Table of change in volume per atom, distance to the site's neighbours and density of states near the Fermi level for point defects in crystals that contain tungsten

The following table contains the calculated change in volume per atom, distance to the site's neighbours and density of states near the Fermi level for 18 point defects in crystals that contain tungsten. All values were obtained with PBEsol in Quantum ESPRESSO.

\begin{tabular}{lrrrrr}
\hline
crystal & crystal structure & defect & change in volume (\%) & mean distance to neighbours (Å) & DOS within 0.4 eV of the Fermi level (states/eV per atom) \\
\hline
Nb2WMoO8 & Pmmm & 12.5\% As & 16.397 & 2.559 & 0.50 \\
TiTa3W2N6 & P3m1 & 16.7\% P & 6.225 & 2.431 & 0.39 \\
TaWMoN3 & R3 & Bi-doped, cell of 24 atoms & 4.942 & 2.410 & 0.41 \\
RuWO5 & Amm2 & 20\% F & 3.396 & 2.097 & 0.33 \\
ReWO6 & P4/mmm & Nb-doped, cell of 32 atoms & 1.516 & 1.953 & 0.15 \\
WSi2 & Immm & In-doped, −0.5\% biaxial strain in the (100) plane, cell of 27 atoms & 1.268 & 2.672 & 0.17 \\
TiTaW2 & P-3m1 & 16.7\% Hf & 1.216 & 2.987 & 0.97 \\
Co2Ni2WSi7 & R3m & 14.3\% Ga & 0.958 & 2.607 & 0.28 \\
Pt2WMo & Pmm2 & 12.5\% Au & 0.795 & 2.794 & 0.66 \\
TiWN & P3m1 & Ta-doped, cell of 27 atoms & 0.571 & 2.120 & 0.43 \\
WMo2 & I4/mmm & Nb-doped, cell of 27 atoms & 0.402 & 2.734 & 0.58 \\
W4Mo3N7 & P-6m2 & 11.1\% Nb & 0.323 & 2.199 & 0.51 \\
WMoN2 & P3m1 & Nb-doped, cell of 32 atoms & 0.301 & 2.189 & 0.41 \\
WGe2SnO8 & Cmm2 & Ga-doped, cell of 24 atoms & 0.120 & 1.995 & 0.20 \\
HfW2 & cubic Laves & Sc-doped, cell of 24 atoms & 0.052 & 3.163 & 0.50 \\
WN & WC type & 5.56\% Mo & -0.025 & 2.209 & 0.50 \\
TiW2 & CdI2 type & Mo-doped, cell of 27 atoms & -0.149 & 2.712 & 0.81 \\
TaW & Cmmm & 25\% Fe & -3.478 & 2.744 & 0.69 \\
\hline
\end{tabular}

- The density of states near the Fermi level ranged from 0.15 states/eV per atom for Nb-doped ReWO6 to 0.97 states/eV per atom for TiTaW2 with 16.7% Hf.
- Crystals with a larger distance to the site's neighbours generally had a higher density of states near the Fermi level, although the trend was not strict.
- The trend was broken by In-doped WSi2 and Ta-doped TiWN: although the distance to the site's neighbours was larger for In-doped WSi2 (2.672 Å) than for Ta-doped TiWN (2.120 Å), the density of states near the Fermi level of In-doped WSi2 was lower, at 0.17 states/eV per atom against 0.43 states/eV per atom.
- For the 4 crystals that contain titanium, the density of states near the Fermi level averaged 0.65 states/eV per atom. The other crystals averaged 0.42 states/eV per atom.